# Crystals that contain oxygen, with volumes per atom

Listed: volumes per atom of 6 crystals that contain oxygen, computed with optB88-vdW in Quantum ESPRESSO. The mean atomic mass is given by the chemical formula alone and was not calculated.

```
crystal         mean atomic mass (u)  volume per atom (Å³)
RbClO3 (R3m)                    33.8                17.067
RbBrO3 (R3m)                    42.7                17.804
Ge3PbO8 (Cmmm)                  46.1                10.610
CuO (P4_2/mmc)                  39.8                11.079
Sn3PbO8 (Cmmm)                  57.6                12.884
RbIO3 (R3m)                     52.1                18.424
```

Knowing the volume per atom of a crystal here says little about its mean atomic mass. The volume per atom ranges from 10.610 Å³ for Ge3PbO8 to 18.424 Å³ for RbIO3.